# Crystals that contain lanthanum: minimum direct gaps

The table lists minimum direct gaps for 10 crystals that contain lanthanum, calculated with PW91 in Quantum ESPRESSO. Relaxation of the structures had been done separately with PBE. The column for mean atomic mass is computed from the formula alone.

| crystal | structure | mean atomic mass (u) | minimum direct gap (eV) |
|---|---|---|---|
| BaLa3Sb3S | P-6m2 | 118.9 | 1.1 |
| La2I3Br3 | P-6 | 112.3 | 2.6 |
| La4Te3N2 | Pnnm | 107.4 | 0.7 |
| La4S3N2 | Pnnm | 75.5 | 1.7 |
| La3NbO7 | Cmcm | 56.5 | 3.1 |
| LaIn2BO6 | R32 | 47.5 | 1.2 |
| LaLuAl2O6 | I-42m | 46.4 | 4.0 |
| LaBO3 | P2_1/m | 39.5 | 4.4 |
| LaSc2BO6 | R32 | 33.6 | 3.6 |
| LaScAl2O6 | P-3m1 | 33.4 | 3.9 |

The minimum direct gap ranges from 0.7 eV for La4Te3N2 to 4.4 eV for LaBO3. A higher mean atomic mass mostly goes with a smaller minimum direct gap in this table. Compared with LaIn2BO6, La2I3Br3 has a higher mean atomic mass (112.3 u against 47.5 u) but a larger minimum direct gap (2.6 eV against 1.2 eV), contrary to the tendency. Averaged over the 6 entries that contain oxygen, the minimum direct gap is 3.4 eV, compared with 1.5 eV for the rest.